Calculations with PBE+D3 in VASP 6.6.1 gave the elastic constant C44, elastic constant C11 and shear modulus of 12 crystals of two elements. These values are collected in the table.

```
crystal             C44 (GPa)  C11 (GPa)  shear modulus (GPa)
InSb (zinc blende)      26.54         58                 19.9
CdTe (wurtzite)         10.13         56                 12.1
SiC (P6_3mc)           160.61        498                189.2
Mg3P2 (P-3m1)           33.03        123                 31.4
MgTe (rock salt)        32.12        100                 34.0
SiC (wurtzite)         153.80        504                187.7
Li3Pb (Fm-3m)           35.12         37                 18.5
ZnTe (wurtzite)         18.62         82                 22.7
BP (zinc blende)       190.73        347                166.4
SiC (zinc blende)      245.12        391                190.3
InSe (P6_3/mmc)          8.49         61                 13.9
ZnS (wurtzite)          28.39        127                 34.1
```

Where the shear modulus is higher, the elastic constant C44 is mostly higher too. ZnS and Li3Pb break the tendency. With 34.1 GPa, the shear modulus of ZnS is higher than the 18.5 GPa of Li3Pb. Its elastic constant C44, 28.39 GPa, is lower than the 35.12 GPa of Li3Pb. Split the table in two. The 3 crystals that contain carbon average 186.51 GPa in elastic constant C44. The others average 42.57 GPa. For SiC (zinc blende), the elastic constant C44 is 245.12 GPa. No other crystal here reaches that. At the other end stands InSe, with 8.49 GPa.